The table lists degree of spin polarisation near the Fermi level, density of states near the Fermi level and maximum atomic spin moment for 8 crystals that contain manganese, calculated at the PBE level with FLEUR. The crystal structures were relaxed beforehand with PBEsol. The mean atomic mass needs no calculation of the crystal and is derived from the formula alone.

```json
[
  {"crystal": "CaMnSi", "structure": "P4/nmm", "degree of spin polarisation (%)": 5, "DOS within 0.2 eV of the Fermi level (states/eV per atom)": 0.7, "max. spin moment of an atom (μB)": 2.0, "mean atomic mass (u)": 41},
  {"crystal": "Mn3Fe4Co", "structure": "C2/m", "degree of spin polarisation (%)": 50, "DOS within 0.2 eV of the Fermi level (states/eV per atom)": 1.0, "max. spin moment of an atom (μB)": 2.4, "mean atomic mass (u)": 56},
  {"crystal": "MnFe2Co2", "structure": "Fmmm", "degree of spin polarisation (%)": 8, "DOS within 0.2 eV of the Fermi level (states/eV per atom)": 1.2, "max. spin moment of an atom (μB)": 2.4, "mean atomic mass (u)": 57},
  {"crystal": "MnFe2Ni3", "structure": "P4/mmm", "degree of spin polarisation (%)": 26, "DOS within 0.2 eV of the Fermi level (states/eV per atom)": 1.0, "max. spin moment of an atom (μB)": 2.5, "mean atomic mass (u)": 57},
  {"crystal": "MnMo3P4", "structure": "P-6m2", "degree of spin polarisation (%)": 4, "DOS within 0.2 eV of the Fermi level (states/eV per atom)": 0.5, "max. spin moment of an atom (μB)": 0.7, "mean atomic mass (u)": 58},
  {"crystal": "MnNi5PdPt", "structure": "Pmmm", "degree of spin polarisation (%)": 39, "DOS within 0.2 eV of the Fermi level (states/eV per atom)": 1.4, "max. spin moment of an atom (μB)": 3.3, "mean atomic mass (u)": 81},
  {"crystal": "ZrMnAu", "structure": "C2/m", "degree of spin polarisation (%)": 2, "DOS within 0.2 eV of the Fermi level (states/eV per atom)": 0.8, "max. spin moment of an atom (μB)": 3.1, "mean atomic mass (u)": 114},
  {"crystal": "MnGaPt2", "structure": "Heusler", "degree of spin polarisation (%)": 18, "DOS within 0.2 eV of the Fermi level (states/eV per atom)": 0.5, "max. spin moment of an atom (μB)": 3.6, "mean atomic mass (u)": 129}
]
```

In general, the mean atomic mass is higher where the maximum atomic spin moment is larger. Mn3Fe4Co and MnMo3P4 go against this tendency: Mn3Fe4Co has the larger maximum atomic spin moment (2.4 μB against 0.7 μB), yet its mean atomic mass is lower (56 u against 58 u). MnGaPt2 has the largest maximum atomic spin moment in the table (3.6 μB), and MnMo3P4 has the smallest maximum atomic spin moment (0.7 μB).